### Crystals of space group Amm2 that contain nitrogen: mean nearest-neighbour distance and density

Using SevenNet 0.13.0 with SevenNet-0, the mean nearest-neighbour distance and density were calculated for 11 crystals of space group Amm2 that contain nitrogen. The table below shows what came out. The mean atomic mass in the table comes from the formula of each crystal, not from the calculations.

```
crystal     mean atomic mass (u)  mean nearest-neighbour distance (Å)  density (g/cm³)
Al2GaBP3N                     30                                1.974              3.2
SrCa3Zn2N4                    39                                2.068              3.8
Al2GaBAs3N                    47                                2.022              4.4
Al2GaBSb3N                    64                                2.083              4.9
Ti2Nb3C2N3                    44                                2.213              6.7
ZrHfTi6N8                     42                                2.144              6.8
Nb3Ru2C2N3                    55                                2.197              8.5
ZrHf2Cr3N6                    57                                2.067              9.0
TaVN2                         65                                2.107             10.7
Hf3MoN2                      110                                2.179             12.4
Hf5TaN6                       96                                2.252             13.9
```

The mean atomic mass and the density tend to go together here. In most cases, a crystal whose mean atomic mass is higher also has a density that is higher, although there can be exceptions. Al2GaBAs3N does not follow this pattern. Its mean atomic mass of 47 u is higher than the 42 u of ZrHfTi6N8, yet its density, 4.4 g/cm³, is lower than that of ZrHfTi6N8 (6.8 g/cm³). Why is Al2GaBAs3N the less dense of the two, even though its atoms are heavier? The answer is the room they take up. The volume per atom is 17.56 Å³ for Al2GaBAs3N, against 10.28 Å³ for ZrHfTi6N8. Density is the mean atomic mass divided by the volume per atom, so the extra room more than makes up for the heavier atoms. Likewise, Al2GaBSb3N and Nb3Ru2C2N3 do not fit the tendency. The mean atomic mass of Al2GaBSb3N (64 u) is higher than that of Nb3Ru2C2N3 (55 u), while the density of Al2GaBSb3N (4.9 g/cm³) is lower than the density of Nb3Ru2C2N3 (8.5 g/cm³). At first it may seem odd that Al2GaBSb3N is less dense than Nb3Ru2C2N3 while having heavier atoms. The explanation lies in the space each atom occupies: 21.57 Å³ in Al2GaBSb3N against 10.74 Å³ in Nb3Ru2C2N3. Since density is mean atomic mass over volume per atom, this is enough to make Al2GaBSb3N the less dense crystal. The 3 crystals that contain gallium have a mean density of 4.2 g/cm³, while the rest have a mean of 9.0 g/cm³. Al2GaBSb3N and TaVN2 have nearly the same mean atomic mass, 64 u and 65 u, but their density differs clearly: 4.9 g/cm³ against 10.7 g/cm³.